The table summarizes PBEsol results from FLEUR for the effective electron mass, effective hole mass and band gap of 9 crystals of space group R3m.

```
crystal	electron mass (mₑ)	hole mass (mₑ)	band gap (eV)
MgHgS2	0.101	0.263	0.693
Zn2AlInP2S2	0.155	0.290	0.934
InAlN2	0.129	0.335	0.825
Sc2AlIn2N5	0.400	0.565	0.942
ScGaO3	0.278	0.653	2.074
AlGaO3	0.289	0.740	2.960
LuScO3	0.900	0.949	2.823
ScZnInO4	0.260	1.880	1.792
ZrGe2SnO6	0.733	2.008	2.296
```

The band gap and the effective electron mass tend to rise together, with a larger band gap generally accompanied by a larger effective electron mass. Still, there are departures from the trend, such as ScGaO3 and Sc2AlIn2N5. Here ScGaO3 has the larger band gap, at 2.074 eV against 0.942 eV, while its effective electron mass is smaller, at 0.278 mₑ against 0.400 mₑ. Among these crystals, AlGaO3 has the largest band gap at 2.960 eV, while MgHgS2 has the smallest at 0.693 eV.